# Calculated distance to the site's neighbours, density of states near the Fermi level, change in volume per atom and substitution energy, zirconium-doped crystals

The following table holds distance to the site's neighbours, density of states near the Fermi level, change in volume per atom and substitution energy of 12 zirconium-doped crystals, as computed with HSE06 in the unnamed code.

\begin{tabular}{lrrrrrr}
\hline
crystal & crystal structure & defect & mean distance to neighbours (Å) & DOS within 0.4 eV of the Fermi level (states/eV per atom) & change in volume (\%) & substitution energy (eV) \\
\hline
YSi2 & I4\_1/amd & Zr-doped, cell of 30 atoms & 3.010 & 0.335 & -1.1 & 0.88 \\
Au5Sn & R32 & Zr-doped, cell of 24 atoms & 2.921 & 0.273 & -0.4 & -1.50 \\
NbIr & P4/mmm & Zr-doped, cell of 32 atoms & 2.867 & 0.652 & 0.7 & -0.44 \\
YB4 & P4/mbm & Zr-doped, cell of 40 atoms & 2.784 & 0.097 & -1.1 & 0.98 \\
PtSi & Pnma & Zr-doped, cell of 32 atoms & 2.757 & 0.227 & 1.4 & 1.09 \\
TiAlCu2 & Heusler & Zr-doped, cell of 32 atoms & 2.695 & 0.325 & 1.5 & -0.25 \\
TiSe & NiAs type & Zr-doped, cell of 36 atoms & 2.648 & 0.406 & 1.2 & -0.29 \\
MoP2 & Cmc2\_1 & Zr-doped, cell of 36 atoms & 2.581 & 0.135 & 2.0 & -0.26 \\
Ta2GaC & P6\_3/mmc & Zr-doped, cell of 32 atoms & 2.250 & 0.286 & 0.9 & -0.58 \\
Ti2InN & P6\_3/mmc & Zr-doped, cell of 32 atoms & 2.212 & 0.388 & 1.7 & 0.24 \\
Ti3AlC & Pm-3m & Zr-doped, cell of 40 atoms & 2.184 & 0.451 & 1.2 & 0.46 \\
Ti2N & I4\_1/amd & Zr-doped, cell of 30 atoms & 2.180 & 0.306 & 1.6 & 0.46 \\
\hline
\end{tabular}

Mean change in volume per atom: 1.4 % for the 5 crystals that contain titanium, 0.3 % for all others. The change in volume per atom and the distance to the site's neighbours tend to move in opposite directions: a larger change in volume per atom usually comes with a smaller distance to the site's neighbours.

Not every pair follows the pattern. For Zr-doped PtSi and Zr-doped Ta2GaC, the changes in volume per atom are 1.4 % and 0.9 %, so Zr-doped PtSi has the larger change in volume per atom, yet the distances to the site's neighbours are 2.757 Å and 2.250 Å, and the distance to the site's neighbours of Zr-doped PtSi is the larger one. One more counterexample comes from Zr-doped MoP2 and Zr-doped Ti3AlC. For change in volume per atom, we get 2.0 % for Zr-doped MoP2 and 1.2 % for Zr-doped Ti3AlC. For distance to the site's neighbours, we get 2.581 Å for Zr-doped MoP2 and 2.184 Å for Zr-doped Ti3AlC. So Zr-doped MoP2 has the larger change in volume per atom but the larger distance to the site's neighbours. The defects are neutral, and their energies refer to atoms exchanged with the pure elements.